The mean nearest-neighbour distance and density in this table come from MACE-MPA-0 calculations in MACE and cover 15 crystals that contain copper. I took the mean atomic mass straight from the formula, not from the calculations.

| crystal | structure | mean nearest-neighbour distance (Å) | density (g/cm³) | mean atomic mass (u) |
|---|---|---|---|---|
| AlCuAg | Imm2 | 2.6140 | 7.46 | 66.1 |
| AlCd2Cu | Pm | 2.6401 | 7.04 | 78.8 |
| CuGeO2 | P4/nmm | 2.0358 | 4.68 | 42.0 |
| Ba2TlCuO5 | P4/mmm | 2.2493 | 7.13 | 69.2 |
| LiCuO2 | P3m1 | 1.9540 | 4.31 | 25.6 |
| SrCu2O2 | I4_1/amd | 1.9776 | 5.43 | 49.3 |
| CuAu3Sn4 | Pmma | 2.7918 | 10.26 | 141.2 |
| Al3CoCu3 | R3m | 2.5265 | 6.06 | 47.2 |
| SrCu2Sb2 | P-3m1 | 2.7654 | 5.92 | 91.6 |
| InCuSe2 | Pmn2_1 | 2.4846 | 5.46 | 84.1 |
| Mg2Cu3O5 | R3m | 1.9714 | 4.44 | 31.9 |
| InCu3 | Cu3Au type | 2.7315 | 8.80 | 76.4 |
| Sr2Cu3Br2O4 | I4/mmm | 2.3071 | 4.64 | 53.6 |
| AlCuRu2 | Pmn2_1 | 2.6414 | 9.06 | 73.2 |
| K2CuPbCl6 | Fm-3m | 2.7391 | 3.24 | 56.2 |

Of all entries, CuAu3Sn4 has the highest density, at 10.26 g/cm³, and K2CuPbCl6 has the lowest, at 3.24 g/cm³. On the whole, mean atomic mass rises with density in this table, with some exceptions. One case against the trend: for AlCuAg the density is 7.46 g/cm³ and the mean atomic mass is 66.1 u, for InCuSe2 the density is 5.46 g/cm³ and the mean atomic mass is 84.1 u. The higher density here comes with the lower mean atomic mass. I would have expected InCuSe2 to be denser than AlCuAg, given its heavier atoms. Its volume per atom is larger, though (25.587 Å³ against 14.724 Å³), and with density equal to mean atomic mass over volume per atom, that explains the result. Mean density: 5.10 g/cm³ for the 6 crystals that contain oxygen, 7.03 g/cm³ for all others.